Table of mean nearest-neighbour distance and density for crystals of space group P4/mmm

Calculations with RPBE in SIESTA 5.4.2 give the mean nearest-neighbour distance and density of the 7 crystals of space group P4/mmm listed below. The mean atomic mass is not a calculated result. It follows directly from the formula.

```
crystal,mean nearest-neighbour distance (Å),mean atomic mass (u),density (g/cm³)
KNaAu2,3.25,114,6.642
GaInTe2,3.11,110,6.034
LiMg,3.00,16,1.247
La2AsN,2.94,92,5.983
GaInSe2,2.93,86,5.627
Pt6PbSb,2.90,187,17.514
GaInS2,2.78,62,4.725
```

Sorting by mean nearest-neighbour distance leaves the mean atomic mass without a recognisable pattern. The series GaInS2 2.78 Å, GaInSe2 2.93 Å, GaInTe2 3.11 Å replaces one element by the next one down its group. The mean nearest-neighbour distance increases at every step.